Computed Fermi velocity and formation energy of crystals that contain copper

For 9 crystals that contain copper, the Fermi velocity and formation energy given here come from r2SCAN calculations run in the unnamed code.

| crystal | structure | mean Fermi velocity (×10⁵ m/s) | formation energy (eV/atom) |
|---|---|---|---|
| NbCu | WC type | 5.288 | 0.26 |
| ZnCu2Ag | Heusler | 12.899 | 0.04 |
| CuAu | WC type | 11.772 | 0.04 |
| CuAuO2 | R-3m | 3.457 | -0.05 |
| ZrHfCu | I4mm | 3.957 | -0.15 |
| InNiCuPd | Pmmm | 5.101 | -0.22 |
| CdCuO2 | P3m1 | 1.709 | -0.73 |
| TiAlCuPt | F-43m | 2.746 | -0.78 |
| VCuS2 | P-3m1 | 1.566 | -0.79 |

Among these crystals, the highest formation energy belongs to NbCu and the lowest formation energy to VCuS2. In general, the formation energy is higher where the Fermi velocity is higher. The tendency does not hold for InNiCuPd and CuAuO2. With a higher Fermi velocity (5.101 ×10⁵ m/s against 3.457 ×10⁵ m/s), InNiCuPd still has a lower formation energy (-0.22 eV/atom against -0.05 eV/atom).